All values in the table below are results of calculations with PBE in the unnamed plane-wave code. They give the density, band gap and mean nearest-neighbour distance of 16 crystals of 5 elements.

```
crystal         structure  density (g/cm³)  band gap (eV)  mean nearest-neighbour distance (Å)
LuScAlGaO6             R3              6.3            4.2                                 1.97
KSrCO3F             P-6m2              2.9            4.1                                 1.85
BaSr2Zr2SnO9         Cmmm              5.8            3.7                                 2.25
LuScTaNbO8             P2              7.0            3.7                                 1.97
Al4Ga4SiGe3O20         P1              4.1            3.1                                 1.79
YScAlBiO6              R3              6.1            2.6                                 2.05
Ba4ZrHfTi2O12        Amm2              6.5            2.4                                 2.15
Mg2Zn2Si4P5N3          P1              3.1            1.1                                 2.01
Sc2TaNbAgAu            Cm              9.6            0.0                                 2.96
ZrHf6TiC2N6            Pm             11.6            0.0                                 2.25
AlGa2InPN3             Pm              5.0            0.0                                 2.03
ZrHf2TaNbN5          Imm2             11.5            0.0                                 2.23
NbCrW2AsP            P4mm             11.2            0.0                                 2.57
Mn4Al4Co3NiSi4      P-43m              6.2            0.0                                 2.43
Ba2Ca2TiRuO8         Amm2              5.3            0.0                                 2.13
MgZn3Cd8Pd2Pt2       Fmm2              9.9            0.0                                 2.82
```

Crystals with a higher density tend to have a larger mean nearest-neighbour distance as well. A counterexample is provided by LuScTaNbO8 and BaSr2Zr2SnO9. The density is 7.0 g/cm³ for LuScTaNbO8 and 5.8 g/cm³ for BaSr2Zr2SnO9, so that of LuScTaNbO8 is higher. The mean nearest-neighbour distance is 1.97 Å for LuScTaNbO8 and 2.25 Å for BaSr2Zr2SnO9, so that of LuScTaNbO8 is smaller. Likewise, LuScAlGaO6 has a higher density than Ba2Ca2TiRuO8, at 6.3 g/cm³ compared with 5.3 g/cm³, but the mean nearest-neighbour distance of LuScAlGaO6 (1.97 Å) is smaller than that of Ba2Ca2TiRuO8 (2.13 Å). The density ranges from 2.9 g/cm³ for KSrCO3F to 11.6 g/cm³ for ZrHf6TiC2N6.

With PBE, calculated band gaps generally fall below the measured values.